**Formation energy, volume per atom and minimum direct gap computed for crystals that contain selenium**

Table 1 gives calculated values of formation energy, volume per atom and minimum direct gap for 9 crystals that contain selenium. The calculations used PBE+D3(BJ) and were run in VASP 6.6.1. The mean atomic mass is not a calculated result. It follows directly from the chemical formula.

```
crystal,structure,formation energy (eV/atom),mean atomic mass (u),volume per atom (Å³),minimum direct gap (eV)
TiSn2Se2S4,P-3m1,-0.71,63,22.16,0.3
ScSbSe3,R3m,-0.97,81,24.70,0.8
GaSbSe3,Pnma,-0.36,86,26.57,1.0
GeSn2Se6,P-31m,-0.28,87,24.64,0.4
As2Te2Se,R3m,-0.04,97,25.18,0.2
GaSb3Te3Se3,P3m1,-0.23,105,28.96,0.2
Ta2Se5,Pmmn,-0.33,108,31.14,0.8
BiSbSe2I2,P2_1/m,-0.53,124,31.40,1.4
BiSbTe2Se,Pm,-0.22,133,30.65,0.2
```

The volume per atom ranges from 22.16 Å³ for TiSn2Se2S4 to 31.40 Å³ for BiSbSe2I2. In most cases, a higher mean atomic mass goes with a larger volume per atom. GeSn2Se6 runs against this tendency when compared with ScSbSe3. Its mean atomic mass is higher, with 87 u as opposed to 81 u. Its volume per atom, however, is smaller, with 24.64 Å³ as opposed to 24.70 Å³.